### Estimated Vickers hardness and elastic constant C44 for a set of crystals that contain nitrogen

The values of estimated Vickers hardness and elastic constant C44 below were calculated, not measured. They cover 9 crystals that contain nitrogen and were obtained with LDA in SIESTA. The mean atomic mass comes directly from the formula, not from the calculations.

<table>
<tr><th>crystal</th><th>estimated Vickers hardness (GPa)</th><th>mean atomic mass (u)</th><th>C44 (GPa)</th></tr>
<tr><td>B2AsN (P-4m2)</td><td>28</td><td>27.64</td><td>210.69</td></tr>
<tr><td>GaInN2 (P-4m2)</td><td>11</td><td>53.14</td><td>101.76</td></tr>
<tr><td>GaInN2 (P3m1)</td><td>11</td><td>53.14</td><td>59.12</td></tr>
<tr><td>GaN (wurtzite)</td><td>17</td><td>41.87</td><td>94.32</td></tr>
<tr><td>B2PN (P3m1)</td><td>30</td><td>16.65</td><td>171.68</td></tr>
<tr><td>Ga3AsN2 (I-4m2)</td><td>9</td><td>52.02</td><td>79.23</td></tr>
<tr><td>In3AsN2 (I-4m2)</td><td>4</td><td>74.57</td><td>38.88</td></tr>
<tr><td>GaInAsN (P3m1)</td><td>6</td><td>68.37</td><td>30.54</td></tr>
<tr><td>AlIn2N3 (I-4m2)</td><td>10</td><td>49.77</td><td>94.42</td></tr>
</table>

Where the mean atomic mass is higher, the elastic constant C44 is usually lower. The tendency does not hold for GaInN2 (P-4m2) and GaN. GaInN2 (P-4m2) has a higher mean atomic mass (53.14 u vs. 41.87 u). Its elastic constant C44 is nonetheless higher (101.76 GPa vs. 94.32 GPa). The highest elastic constant C44 belongs to B2AsN. The lowest belongs to GaInAsN. The 5 crystals that contain indium have a mean elastic constant C44 of 64.94 GPa. The others average 138.98 GPa.